Table of density, mean nearest-neighbour distance and formation energy for crystals that contain gallium

We look at 17 crystals that contain gallium. The table gives their density, mean nearest-neighbour distance and formation energy. The values were calculated in CP2K with PBE+D4. The mean atomic mass needs no calculation of the crystal. The formula is enough. Whether all of these crystals can be made is not shown by calculations of this kind. Some exist only on paper.

```
crystal      structure  mean atomic mass (u)  density (g/cm³)  mean nearest-neighbour distance (Å)  formation energy (eV/atom)
AlGa3Bi2As2         Cm                   100             6.11                                2.536                     -0.0647
GaSbTeSe2          R3m                    95             6.26                                2.771                     -0.2890
GaIn2SbAs2       I-4m2                    95             5.49                                2.616                     -0.1256
Al3GaInSb5          Cm                    87             4.80                                2.677                     -0.0876
Ga2TeSe          P-6m2                    87             5.27                                2.512                     -0.4559
GaInSe2         P6_3mc                    86             5.27                                2.576                     -0.4957
GaIn6As5N2         R3m                    83             5.74                                2.416                      0.0148
Ga6Sb3AsP2        Pmm2                    77             5.15                                2.501                     -0.1875
AlGa2Sb2P        I-4m2                    73             4.71                                2.535                     -0.1407
AlGaInAs3         P3m1                    73             4.88                                2.484                     -0.2757
Ga2SeS           P-6m2                    63             4.56                                2.404                     -0.6663
GaInS2           P-6m2                    62             4.39                                2.446                     -0.6672
AlGa2As2N         Imm2                    55             5.03                                2.223                     -0.3170
Al7GaAs8            Pm                    54             3.89                                2.458                     -0.4196
Al3GaAs3P         Amm2                    51             3.80                                2.418                     -0.4386
AlGa2In3N6        P31m                    50             6.12                                1.973                     -0.3624
LiGaSeS           P3m1                    47             3.69                                2.405                     -0.6848
```

The mean nearest-neighbour distance ranges from 1.973 Å for AlGa2In3N6 to 2.771 Å for GaSbTeSe2. There is a trend. A higher mean atomic mass tends to go with a larger mean nearest-neighbour distance. Compare AlGa3Bi2As2 and Al3GaInSb5. The mean atomic mass is higher for AlGa3Bi2As2, 100 u against 87 u. Still, the mean nearest-neighbour distance of AlGa3Bi2As2 is smaller, 2.536 Å against 2.677 Å.